Listed below are 14 oxygen vacancies together with their gap between filled and empty levels and maximum shift of a host atom, as calculated with r2SCAN+rVV10 using the unnamed code.

```
crystal,crystal structure,defect,gap between filled and empty levels (eV),max. shift of a host atom (Å)
WO3,P4/ncc,"O vacancy (next to 1 W), cell of 31 atoms",0.00,0.56
CaCl2O4,–,"O vacancy, sheet, cell of 27 atoms",3.14,0.64
Mg6NiO8,Fm-3m,"O vacancy (5-fold site), cell of 59 atoms",0.32,0.23
MgO,rock salt,"O vacancy, cell of 53 atoms",3.25,0.01
YTaO4,P2/c,"O vacancy (4-fold site), cell of 23 atoms",1.50,0.10
MgZn2O3,Cm,"O vacancy (site 4 of 6), cell of 35 atoms",2.45,0.24
Ti2SnPb3O9,Cm,"O vacancy (site 2 of 6), cell of 44 atoms",2.23,0.50
NiO2,P-3m1,"O vacancy, cell of 26 atoms",0.71,0.04
Zr2HfTiO8,C222,"O vacancy (next to 1 Ti and 2 Zr), cell of 35 atoms",0.76,0.10
Na2O,antifluorite,"O vacancy, cell of 47 atoms",1.37,0.13
Ti3O,P-31c,"O vacancy (site 2 of 2), cell of 47 atoms",0.00,0.02
La3YO6,P3m1,"O vacancy (site 5 of 6), cell of 39 atoms",0.95,0.07
Al2CuAuO4,P-6m2,"O vacancy (next to 3 Al and 1 Cu), cell of 31 atoms",1.40,0.33
YNbO4,C2/c,"O vacancy (3-fold site), cell of 23 atoms",1.08,0.22
```

Of all entries, the O vacancy in CaCl2O4 shows the largest maximum shift of a host atom and the O vacancy in MgO the smallest, with values of 0.64 Å and 0.01 Å. Here the maximum shift of a host atom varies without clear regard to the gap between filled and empty levels.